Listed below are the lattice parameter a and density of 9 crystals of the Cu3Au type that contain arsenic, as obtained from calculations at the PBE level with VASP 6.6.1. It should be added that the mean atomic mass follows from the formula alone and is not an outcome of the calculations.

| crystal | a (Å) | mean atomic mass (u) | density (g/cm³) |
|---|---|---|---|
| TiAs3 | 4.17 | 68.16 | 6.2 |
| PtAs3 | 4.15 | 104.96 | 9.8 |
| CuAs3 | 4.14 | 72.08 | 6.7 |
| GaAs3 | 4.28 | 73.62 | 6.2 |
| Sn3As | 4.68 | 107.76 | 7.0 |
| KAs3 | 4.46 | 65.97 | 4.9 |
| As3Se | 4.29 | 75.93 | 6.4 |
| AsO3 | 3.39 | 30.73 | 5.3 |
| RuAs3 | 4.08 | 81.46 | 8.0 |

On the whole, a higher density is accompanied by a higher mean atomic mass. One departure from the trend concerns PtAs3 and Sn3As. With 9.8 g/cm³ against 7.0 g/cm³, PtAs3 has the higher density, but its mean atomic mass (104.96 u) is lower than that of Sn3As (107.76 u).

The atoms of Sn3As take up more room than those of PtAs3, at 25.6 Å³ against 17.9 Å³ per atom. This is why Sn3As has the lower density although its atoms are heavier. PtAs3 shows the highest density in the set, 9.8 g/cm³, while the lowest density, 4.9 g/cm³, is found for KAs3.